# Band gaps of crystals with the spinel structure

Listed below are the band gaps of 9 crystals with the spinel structure, as calculated with r2SCAN in VASP 6.6.1. The atomic positions and cell shapes were relaxed with PBE first. The mean atomic mass in the table is not a calculated result. It follows directly from the formula.

```
crystal,mean atomic mass (u),band gap (eV)
LiTi2O4,23.8,0.0
MgCr2O4,27.5,2.2
Na2MoO4,29.4,4.7
CdAl2O4,32.9,3.2
Fe2CoO4,33.5,0.0
Cr2FeS4,41.2,0.0
ZnRh2O4,47.9,1.3
HfFe2O4,50.6,0.0
ZnIn2O4,51.3,1.7
```

For these crystals, the mean atomic mass and the band gap appear to be unrelated. CdAl2O4 and Fe2CoO4 have nearly the same mean atomic mass (32.9 u and 33.5 u), but clearly different values of the band gap: 3.2 eV and 0.0 eV. Among the entries, 3 crystals contain iron. Their band gap averages 0.0 eV, and that of the other crystals 2.2 eV.